Computed effective hole mass and mean nearest-neighbour distance across crystals of space group C2/m that contain nitrogen

Listed here are 11 crystals of space group C2/m that contain nitrogen with their effective hole mass and mean nearest-neighbour distance, each obtained from a PBE calculation in VASP 6.6.1.

| crystal | hole mass (mₑ) | mean nearest-neighbour distance (Å) |
|---|---|---|
| YSc4Al2N7 | 0.39 | 2.1755 |
| Sc10GaInN12 | 0.41 | 2.2320 |
| Y6ScGaN8 | 0.41 | 2.3598 |
| Sc5Ga2N7 | 0.42 | 2.1932 |
| Sc4Al3N7 | 0.44 | 2.1192 |
| Sc5GaN6 | 0.45 | 2.2203 |
| Y2ScAl3N6 | 0.46 | 2.1481 |
| Y6ScInN8 | 0.50 | 2.3917 |
| Sc4InN5 | 0.51 | 2.2334 |
| Y2InN3 | 0.86 | 2.4109 |
| YScBN3 | 1.22 | 1.8077 |

Among these crystals, Y2InN3 has the largest mean nearest-neighbour distance (2.4109 Å) and YScBN3 the smallest (1.8077 Å). As far as this table goes, knowing the mean nearest-neighbour distance says little about the effective hole mass. The mean nearest-neighbour distance of Y6ScInN8 (2.3917 Å) is close to that of Y2InN3 (2.4109 Å), but the effective hole mass is not: 0.50 mₑ compared with 0.86 mₑ.